## Results for crystals of space group P3m1: mean nearest-neighbour distance, formation energy and density

For 8 crystals of space group P3m1, the mean nearest-neighbour distance, formation energy and density were calculated in VASP with PBE, and the table collects the results.

| crystal | mean nearest-neighbour distance (Å) | formation energy (eV/atom) | density (g/cm³) |
|---|---|---|---|
| Nb2GeSn | 2.8422 | 0.273 | 7.5 |
| Mg4Te3Se | 2.7270 | -0.956 | 3.6 |
| CdHgSeS | 2.6104 | -0.375 | 6.2 |
| Hf3NbFe8 | 2.5739 | -0.278 | 10.7 |
| Mg2CuAsP | 2.5523 | -0.383 | 3.9 |
| Al3CuIr | 2.4934 | -0.595 | 7.2 |
| MgZn4CuO6 | 1.9903 | -1.459 | 5.0 |
| AlBN2 | 1.6491 | -0.934 | 3.3 |

A higher formation energy tended to go with a higher density. AlBN2 and MgZn4CuO6 went against this. AlBN2 had the higher formation energy, -0.934 eV/atom against -1.459 eV/atom, but its density, 3.3 g/cm³, was lower than the 5.0 g/cm³ of MgZn4CuO6. Averaged over the 3 crystals that contain magnesium, the formation energy was -0.933 eV/atom, compared with -0.382 eV/atom for the others.